# Ionisation energy, electron affinity and minimum direct gap of films with (10-10) faces

VASP was used to calculate ionisation energy, electron affinity and minimum direct gap at the r2SCAN+D4 level for 6 films with (10-10) faces, and the table reports the values obtained. Structural relaxation was performed separately, with PBEsol.

\begin{tabular}{lrrrrr}
\hline
crystal & crystal structure & film & ionisation energy (eV) & electron affinity (eV) & minimum direct gap (eV) \\
\hline
GaN(10-10) & wurtzite & 8.3 Å & 5.85 & 3.89 & 1.962 \\
CdTe(10-10) & wurtzite & 15.9 Å & 5.48 & 3.83 & 1.645 \\
HgTe(10-10) & wurtzite & 4.0 Å & 5.14 & 3.94 & 1.204 \\
Mg2ZnO3(10-10) & P-3m1 & 10.4 Å & 4.02 & 3.67 & 0.359 \\
C(10-10) & P6\_3/mmc & 8.7 Å, H-capped & 3.08 & 0.49 & 2.595 \\
Sr2MgH6(10-10) & P-3m1 & 18.7 Å & 3.02 & 0.78 & 2.246 \\
\hline
\end{tabular}

In general, where the ionisation energy is higher, the electron affinity is larger too. The tendency does not hold for GaN(10-10) compared with HgTe(10-10). Although the ionisation energy of GaN(10-10) is higher (5.85 eV against 5.14 eV), its electron affinity, 3.89 eV, is smaller than the 3.94 eV of HgTe(10-10).